Calculations with HSEsol, run in VASP 6.6.1, supplied the ionisation energy, minimum direct gap and electron affinity of the 11 films that contain antimony collected in the table below. These calculations started from structures already relaxed with PBEsol.

```
crystal              crystal structure                     film  ionisation energy (eV)  minimum direct gap (eV)  electron affinity (eV)
Al4SbAs2P(11-20)                   R3m                    4.1 Å                   6.080                     2.60                     3.6
Al2SbP(11-20)                     P3m1                    8.2 Å                   5.563                     1.84                     3.7
GaInSb2(11-20)                    P3m1                    8.9 Å                   5.186                     1.70                     3.7
PaSbP(100)                           –    9 Å, P at the surface                   4.476                     0.48                     4.1
AlSb(110)                  zinc blende                    6.5 Å                   5.301                     0.86                     5.0
AlIn2Sb2As(11-20)                 P3m1                    4.4 Å                   5.488                     2.09                     3.5
Ga2In2SbAsN2(11-20)                  –   7 Å, Sb at the surface                   4.790                     0.55                     4.4
In4SbPN2(100)                        –   8 Å, Sb at the surface                   5.628                     1.68                     4.0
Al3SbAs2(010)                     Imm2                   12.4 Å                   5.323                     1.70                     4.2
In3Sb2P(010)                      Imm2                   20.1 Å                   4.988                     0.80                     4.2
InSb(10-10)                          –  12 Å, Sb at the surface                   4.971                     1.16                     3.8
```

The electron affinity spans a range from 3.5 eV for AlIn2Sb2As(11-20) up to 5.0 eV for AlSb(110). In most cases, the crystals with the larger minimum direct gap turn out to be the ones with the smaller electron affinity. The trend does not always hold. AlSb(110) has a larger minimum direct gap than PaSbP(100) (0.86 eV against 0.48 eV), yet its electron affinity is larger: 5.0 eV compared with 4.1 eV.